# Crystals of space group C2: calculated mean nearest-neighbour distance, density, effective electron mass and formation energy

The table below lists the mean nearest-neighbour distance, density, effective electron mass and formation energy of 12 crystals of space group C2, calculated with PBE in GPAW 26.7.0.

| crystal | mean nearest-neighbour distance (Å) | density (g/cm³) | electron mass (mₑ) | formation energy (eV/atom) |
|---|---|---|---|---|
| Al2Au2TeSe3 | 2.493 | 6.35 | 0.1 | -0.443 |
| GaAgSeS | 2.431 | 4.99 | 0.1 | -0.479 |
| Mg2Ge2AsP3 | 2.420 | 3.22 | 0.1 | -0.319 |
| Si2Te3S | 2.360 | 4.03 | 0.7 | -0.173 |
| Ge4Se5S3 | 2.320 | 3.87 | 1.7 | -0.284 |
| SiGe2SnS8 | 2.220 | 2.95 | 0.5 | -0.349 |
| GePb2O6 | 1.961 | 7.77 | 0.2 | -1.004 |
| Hf3Ge3N8 | 1.912 | 8.00 | 0.7 | -0.640 |
| Zr3Si3N8 | 1.813 | 4.62 | 0.7 | -1.094 |
| LuScSi2O7 | 1.744 | 4.74 | 2.4 | -3.122 |
| Al3As2PO12 | 1.674 | 2.93 | 0.6 | -2.126 |
| Si2GeO6 | 1.656 | 3.04 | 0.5 | -2.303 |

Al2Au2TeSe3 tops the table for mean nearest-neighbour distance with 2.493 Å, while Si2GeO6 comes last with 1.656 Å. The formation energy and the mean nearest-neighbour distance broadly move together: crystals with a higher formation energy mostly show a larger mean nearest-neighbour distance.

Compare Si2Te3S with Al2Au2TeSe3: the former has the higher formation energy, at -0.173 eV/atom against -0.443 eV/atom, but its mean nearest-neighbour distance of 2.360 Å is smaller than the 2.493 Å of Al2Au2TeSe3. The comparison of Ge4Se5S3 with GaAgSeS also runs counter to the trend. With -0.284 eV/atom, Ge4Se5S3 has the higher formation energy (the value for GaAgSeS is -0.479 eV/atom), but its mean nearest-neighbour distance of 2.320 Å is smaller than the 2.431 Å obtained for GaAgSeS.